The table lists the distance to the site's neighbours and change in volume per atom of 16 point defects in crystals that contain silicon. All values were calculated with MACE-MPA-0+D3(BJ) in MACE 0.3.16.

```
crystal      crystal structure                      defect  mean distance to neighbours (Å)  change in volume (%)
Mg2SiSnN4                  I-4                       25% S                           2.2755                16.229
SnSiO4                      P2                    8.33% Cl                           2.1792                 8.723
Ge2SiN4                  I-42d  Bi-doped, cell of 28 atoms                           2.2057                 4.648
ZnSiN2                     R3m  Bi-doped, cell of 28 atoms                           2.2463                 4.566
Si3N4                    I-43d  Sb-doped, cell of 28 atoms                           1.9974                 4.333
Si2Ge3SnN8                  Pm  Sb-doped, cell of 28 atoms                           1.9468                 2.425
SiGeO4                      C2  Cl-doped, cell of 36 atoms                           2.1603                 1.954
MgSiN2                  Pna2_1   V-doped, cell of 32 atoms                           1.8164                 1.726
Si2GeN4                     Cc  Al-doped, cell of 28 atoms                           1.8784                 0.914
SiO2                    P6_322  Ge-doped, cell of 36 atoms                           1.7398                 0.910
LuScSi2O7                   C2   N-doped, cell of 33 atoms                           1.6657                 0.732
ZnAg2SiO4                   Pc  Ga-doped, cell of 32 atoms                           1.8619                 0.413
In4SiGe3O14               R-3m  Al-doped, cell of 44 atoms                           1.9069                -0.090
ZnSiO3                     R3m                     16.7% N                           1.8044                -0.224
ZrSiO4                I4_1/amd   H-doped, cell of 36 atoms                           1.5027                -0.253
Si7GeC8                   P3m1                     14.3% P                           1.8576                -0.401
```

Where the distance to the site's neighbours is larger, the change in volume per atom is mostly larger too. Al-doped In4SiGe3O14 is an exception. Its distance to the site's neighbours is larger than that of V-doped MgSiN2, 1.9069 Å against 1.8164 Å. Yet its change in volume per atom is smaller, -0.090 % against 1.726 %. Another counterexample is Si7GeC8 with 14.3% P compared with N-doped LuScSi2O7. Si7GeC8 with 14.3% P has the larger distance to the site's neighbours (1.8576 Å vs. 1.6657 Å). Its change in volume per atom is smaller (-0.401 % vs. 0.732 %). Compare SnSiO4 with 8.33% Cl and Cl-doped SiGeO4. Their distance to the site's neighbours is close, at 2.1792 Å and 2.1603 Å. Their change in volume per atom is far apart, at 8.723 % and 1.954 %. 3 crystals in the table contain tin. Their mean change in volume per atom is 9.126 %. The others average 1.479 %. The change in volume per atom is largest for Mg2SiSnN4 with 25% S and smallest for Si7GeC8 with 14.3% P. The values are 16.229 % and -0.401 %.